**Calculated net spin moment per atom and electron affinity for films that contain oxygen**

Below are net spin moment per atom and electron affinity of 8 films that contain oxygen. We calculated them with the unnamed plane-wave code at the HSE06 level. Before these calculations, all structures had been relaxed with PBEsol.

```
crystal            crystal structure                     film  net moment per atom (μB)  electron affinity (eV)
Gd2O3(11-20)                   P-3m1                    5.6 Å                      2.80                    1.33
GdNbO4(001)                   I4_1/a                   11.0 Å                      1.17                    2.94
TaCrO4(100)                   Pmn2_1                    9.1 Å                      0.50                    3.87
Li2VAlO4(100)                   Pmmn                   10.1 Å                      0.25                    1.40
HfVO4(001)                      P2_1                    5.0 Å                      0.17                    2.55
Ba2CuP2Se2O6(001)                  –  13 Å, Se at the surface                      0.08                    6.33
Ba2CuP2O8(001)                     –   13 Å, O at the surface                      0.08                    3.04
Ba2CuP2S2O6(001)                   –   13 Å, S at the surface                      0.08                    5.81
```

3 crystals in the table contain copper. Their mean net spin moment per atom is 0.08 μB, compared with 0.98 μB for the remaining ones. Crystals with a larger net spin moment per atom mostly have a smaller electron affinity. An example against the trend: GdNbO4(001) has a net spin moment per atom of 1.17 μB, Li2VAlO4(100) one of 0.25 μB. The electron affinity of GdNbO4(001) is 2.94 eV, which is larger than 1.40 eV for Li2VAlO4(100).